## Crystals of two elements compared by bulk modulus, mean nearest-neighbour distance and shear modulus

We calculated the bulk modulus, mean nearest-neighbour distance and shear modulus of 16 crystals of two elements with GFN1-xTB. The calculations used tblite 0.8.0. The table gives the results. The mean atomic mass comes from the chemical formula, not from the calculations.

| crystal | mean atomic mass (u) | bulk modulus (GPa) | mean nearest-neighbour distance (Å) | shear modulus (GPa) |
|---|---|---|---|---|
| BP (P-6m2) | 20.9 | 75.5 | 1.8630 | 37.4 |
| SiC7 (P-43m) | 14.0 | 393.3 | 1.6363 | 282.6 |
| Ge7Pb (P3m1) | 89.5 | 61.5 | 2.5260 | 23.2 |
| BeSe (zinc blende) | 44.0 | 87.8 | 2.2273 | 69.4 |
| TiIr7 (Fm-3m) | 174.2 | 192.2 | 2.7655 | 133.4 |
| AlAs (Pa-3) | 51.0 | 67.1 | 2.3868 | 35.5 |
| Ge3C (P-3m1) | 57.5 | 98.7 | 2.1799 | 30.4 |
| CuCl (zinc blende) | 49.5 | 59.7 | 2.3849 | 12.7 |
| Si2Sn (Cm) | 58.3 | 74.8 | 2.4472 | 31.0 |
| SiC3 (P-4m2) | 16.0 | 314.3 | 1.6961 | 221.7 |
| SiC (I2_12_12_1) | 20.0 | 197.6 | 1.8186 | 85.5 |
| SiGe3 (Cm) | 61.5 | 72.8 | 2.4762 | 37.0 |
| Si3Sn (R3m) | 50.7 | 73.6 | 2.4370 | 32.3 |
| Ge7C (P-43m) | 65.1 | 83.9 | 2.3069 | 36.4 |
| Ti2C (Fd-3m) | 35.9 | 207.8 | 2.1284 | 80.1 |
| CrW7 (C2/m) | 167.4 | 280.2 | 2.7583 | 132.8 |

For bulk modulus, SiC7 stands at the top with 393.3 GPa. CuCl stands at the bottom with 59.7 GPa. In most cases, a higher shear modulus goes with a higher bulk modulus. An exception is SiGe3. Its shear modulus of 37.0 GPa is higher than the 30.4 GPa of Ge3C. Its bulk modulus of 72.8 GPa is lower than the 98.7 GPa of Ge3C.